# Computed densities of states near the Fermi level of crystals that contain rhenium

We calculated the densities of states near the Fermi level of 11 crystals that contain rhenium. The method was LAK, and the program was VASP 6.6.1. The results are in the table. We did not relax the structures here. That had been done earlier with PBE. The mean atomic mass came from the formula alone, not from the calculations.

```
crystal            mean atomic mass (u)  DOS within 0.2 eV of the Fermi level (states/eV per atom)
ReWO6 (Fm-3m)                      58.3                                                       0.17
ReWO6 (P4/mmm)                     58.3                                                       0.17
ReBC (P6_3mc)                      69.7                                                       0.23
Re2N (P6_3/mmc)                   128.8                                                       0.33
Ba2InReO6 (Fm-3m)                  67.2                                                       0.44
VPtIrRe (Pmm2)                    156.1                                                       0.52
ReMoB2 (I4_1md)                    75.9                                                       0.54
RuRe (P-3m1)                      143.6                                                       0.73
PdReAs (P31m)                     122.5                                                       0.78
RuRe (R-3m)                       143.6                                                       0.93
RuRe (CsCl type)                  143.6                                                       1.13
```

We saw a tendency in the table. Where the mean atomic mass was higher, the density of states near the Fermi level was mostly higher too. VPtIrRe went against this. Its mean atomic mass was higher than that of PdReAs (156.1 u against 122.5 u). Yet its density of states near the Fermi level was lower: 0.52 states/eV per atom against 0.78 states/eV per atom.